The following data cover 12 crystals that contain oxygen. For each, the table gives the minimum direct gap and effective hole mass, calculated with PBE+D3 in CP2K 2026.2. Before these calculations, the structures had been relaxed with another method, PBE.

| crystal | minimum direct gap (eV) | hole mass (mₑ) |
|---|---|---|
| RbAu3O2 (P-3m1) | 1.9 | 0.61 |
| AlGaO3 (R-3c) | 2.8 | 0.77 |
| SnPbO3 (R32) | 1.4 | 0.96 |
| AlBiO3 (R-3c) | 2.6 | 1.03 |
| MgZnAl4O8 (F-43m) | 4.3 | 1.05 |
| In2Ge2O7 (C2/m) | 1.7 | 1.23 |
| LaAlO3 (R-3c) | 4.1 | 1.66 |
| ZnSnO3 (R32) | 1.1 | 1.80 |
| AlInO3 (R-3c) | 2.0 | 1.83 |
| BaMgC2O6 (R-3m) | 4.2 | 1.91 |
| Li2MgSi2O6 (R-3) | 3.9 | 2.66 |
| AlGaIn2O6 (Cm) | 1.3 | 3.58 |

Among these crystals the effective hole mass is largest for AlGaIn2O6 and smallest for RbAu3O2, with values of 3.58 mₑ and 0.61 mₑ. In this table the minimum direct gap and the effective hole mass show no clear relation to each other. A mean effective hole mass of 2.21 mₑ is found for the 3 crystals that contain indium, against 1.38 mₑ for all other crystals in the table.